# Calculated volumes per atom for crystals of space group Pmm2

For this part of the report, 9 crystals of space group Pmm2 were calculated with r2SCAN in GPAW, and their volumes per atom are given in the table. The column with the mean atomic mass was added from the formulas and was not an output of the calculations.

| crystal | mean atomic mass (u) | volume per atom (Å³) |
|---|---|---|
| PtIr5W6 | 188.27 | 15.0 |
| AgAu2Sn | 155.13 | 19.1 |
| CdPbSeS | 107.66 | 31.9 |
| TaWMo2As4 | 107.05 | 16.5 |
| In2Ni6BiSb | 91.25 | 15.8 |
| HfTa2MoC4 | 85.55 | 11.2 |
| TaWMo2P4 | 85.07 | 14.8 |
| ZrSnPb2O6 | 72.03 | 14.1 |
| Ta2O5 | 63.13 | 12.4 |

At the top end, the volume per atom of CdPbSeS was 31.9 Å³. At the bottom end was HfTa2MoC4, with a volume per atom of 11.2 Å³. Crystals with a larger volume per atom tended to have a higher mean atomic mass as well.

An exception to this was CdPbSeS: its volume per atom (31.9 Å³) was larger than that of PtIr5W6 (15.0 Å³), but its mean atomic mass (107.66 u) was lower than that of PtIr5W6 (188.27 u). Another exception was ZrSnPb2O6 compared with HfTa2MoC4. With 14.1 Å³, ZrSnPb2O6 had the larger volume per atom (against 11.2 Å³ for HfTa2MoC4), yet we obtained a lower mean atomic mass for ZrSnPb2O6, 72.03 u against 85.55 u.